**Crystals of space group C2/m that contain oxygen, calculated volume per atom, maximum atomic spin moment and band gap on the k-point mesh**

Calculated values (PBE+U, VASP 6.6.1) of the volume per atom, maximum atomic spin moment and band gap on the k-point mesh are tabulated for 11 crystals of space group C2/m that contain oxygen. Gaps under 0.1 eV are given as zero.

```
crystal      volume per atom (Å³)  max. spin moment of an atom (μB)  gap on the k-point mesh (eV)
Ca3V2O8                     13.68                               0.0                          3.45
GdTiClO3                    15.71                               6.8                          3.16
K2Ta4Ni2O13                 14.05                               1.8                          3.06
MgCoMo2O8                   13.77                               2.7                          2.90
Mg4FeO5                      9.79                               3.7                          2.88
K2Ta4Fe2O13                 14.60                               3.7                          2.32
Li3CrFe2O6                   9.31                               4.3                          2.28
Cs4K2Mn2O5                  25.22                               4.4                          0.91
V3CoHgO10                   15.96                               3.0                          0.64
Mn4Tl2O9                    13.53                               3.5                          0.00
V7HgO12                     10.88                               1.9                          0.00
```

Of all entries, the volume per atom is largest for Cs4K2Mn2O5, at 25.22 Å³, and smallest for Li3CrFe2O6, at 9.31 Å³. Sorting by the volume per atom gives no clear ordering of the maximum atomic spin moment.